Crystals that contain aluminium and their minimum optical phonon frequency and longitudinal speed of sound

We calculated minimum optical phonon frequency and longitudinal speed of sound for 12 crystals that contain aluminium with LDA, using CP2K, and put the results in the table below.

| crystal | structure | min. optical phonon at Γ (cm⁻¹) | longitudinal speed of sound (km/s) |
|---|---|---|---|
| LaAlO3 | cubic perovskite | 170.0 | 7.9 |
| Al2GaInO6 | R3 | 163.8 | 7.9 |
| Cr3AlN | Pm-3m | 147.6 | 8.5 |
| YAlO3 | Imma | 123.4 | 8.0 |
| AlGaPN | R3m | 119.6 | 7.0 |
| AlNiCu | P3m1 | 113.5 | 6.0 |
| GaAlAs2 | R3m | 65.1 | 5.4 |
| AlAg | P-3m1 | 59.0 | 4.5 |
| Sc2AlGaO6 | Cm | 51.2 | 7.7 |
| Al2GaSb3 | P3m1 | 43.5 | 4.6 |
| Al3Bi2As | P3m1 | 34.0 | 4.0 |
| AlInS3 | P6_3/mmc | -40.2 | 5.8 |

Roughly speaking, crystals with a higher longitudinal speed of sound tend to have a higher minimum optical phonon frequency too. One exception is AlInS3 against AlAg: AlInS3 has the higher longitudinal speed of sound (5.8 km/s versus 4.5 km/s), but its minimum optical phonon frequency is lower, -40.2 cm⁻¹ versus 59.0 cm⁻¹. The highest minimum optical phonon frequency in the table belongs to LaAlO3, at 170.0 cm⁻¹, and the lowest to AlInS3, at -40.2 cm⁻¹. Take the 4 crystals that contain oxygen: mean minimum optical phonon frequency 127.1 cm⁻¹. The others: mean minimum optical phonon frequency 67.8 cm⁻¹.

Any phonon frequency listed below zero is really an imaginary frequency. When that shows up, we read it as the structure not being stable in this form.